For 8 crystals of space group P2, the table gives net spin moment per atom, lattice parameter b, lattice parameter c and volume per atom as calculated with PBEsol in SIESTA.

```
crystal     net moment per atom (μB)  b (Å)   c (Å)  volume per atom (Å³)
Hf2TiNbO8                       0.05   5.56  5.7805                13.071
Hf2TiTaO8                       0.06   5.57  5.7801                13.097
LaTiTaNbO8                      0.08   5.69  5.2227                12.397
Hf2TiVO8                        0.08   5.47  5.6738                12.413
Hf2TiMoO8                       0.17   5.56  5.7361                12.910
HfTiV2O8                        0.17   5.40  5.4993                11.628
HfTiVMoO8                       0.22   5.47  5.5750                12.123
HfTiMo2O8                       0.31   5.55  5.6211                12.575
```

Looking at the volume per atom alone, the range runs from 11.628 Å³ for HfTiV2O8 to 13.097 Å³ for Hf2TiTaO8. A tendency is clear: where the lattice parameter c is larger, the volume per atom is mostly larger too. Against the trend, the volume per atom of Hf2TiNbO8 (13.071 Å³) is smaller than that of Hf2TiTaO8 (13.097 Å³), even though the lattice parameter c of Hf2TiNbO8 is larger, 5.7805 Å against 5.7801 Å. Step by step down the group, the volume per atom goes up: Hf2TiVO8 12.413 Å³, Hf2TiNbO8 13.071 Å³, Hf2TiTaO8 13.097 Å³. On average, the volume per atom is 12.055 Å³ for the 3 crystals that contain vanadium and 12.810 Å³ for the others.